### Band gap and mean nearest-neighbour distance for a set of sheets that contain aluminium

The table lists the band gap and mean nearest-neighbour distance of 10 sheets that contain aluminium, calculated with r2SCAN+D3(BJ) in VASP.

| crystal | form | band gap (eV) | mean nearest-neighbour distance (Å) |
|---|---|---|---|
| Al4TeSeS2 | single layer | 1.8 | 2.3725 |
| AlClO | 3 layers | 6.8 | 2.0009 |
| ScAlSe3 | single layer | 1.6 | 2.4465 |
| Al8Te2Se3S3 | 2 layers | 1.6 | 2.4228 |
| AlSb | single layer | 0.0 | 2.7799 |
| AlCl3 | 2 layers | 6.1 | 2.3176 |
| AlTe | single layer | 2.2 | 2.6038 |
| ScAlCl6 | single layer | 4.4 | 2.3485 |
| AlSe | 4 layers | 1.6 | 2.4486 |
| AlIn2Se3 | 2 layers | 2.0 | 2.4926 |

In most cases, the crystals with the larger band gap have the smaller mean nearest-neighbour distance. Against this tendency, AlTe has a larger band gap than Al8Te2Se3S3 (2.2 eV against 1.6 eV) and yet a larger mean nearest-neighbour distance (2.6038 Å against 2.4228 Å).

The band gap is largest for AlClO and smallest for AlSb, at 6.8 eV and 0.0 eV. The mean band gap is 5.8 eV among the 3 crystals that contain chlorine and 1.5 eV among the rest.